**Calculated Drude plasma energy and density of crystals of three elements**

Below are 9 crystals of three elements with their Drude plasma energy and density. All values are calculated, with PBEsol in the unnamed code.

```
crystal         structure  Drude plasma energy (eV)  density (g/cm³)
InCu2Au             P-3m1                       7.7            11.56
WMoN2                Imm2                       7.3            12.80
Ru4SiGe            P4/mmm                       7.0             9.39
CuAgSi           P6_3/mmc                       6.5             7.72
BaGa3Cu              I4mm                       5.4             6.61
NbAlMo2            P4/mmm                       4.8             8.20
V2Si3Ge              Amm2                       4.7             5.53
BaScO3   cubic perovskite                       2.9             5.37
NbSiAs             P4/nmm                       2.1             6.84
```

The Drude plasma energy of InCu2Au, 7.7 eV, is the highest in the table, and that of NbSiAs, 2.1 eV, is the lowest. The density tends to grow with the Drude plasma energy, with some exceptions. One deviation concerns V2Si3Ge and NbSiAs: with 4.7 eV against 2.1 eV, V2Si3Ge has the higher Drude plasma energy, yet its density, 5.53 g/cm³, is lower than the 6.84 g/cm³ of NbSiAs. Averaged over the 3 crystals that contain copper, the Drude plasma energy is 6.5 eV. For the rest it is 4.8 eV.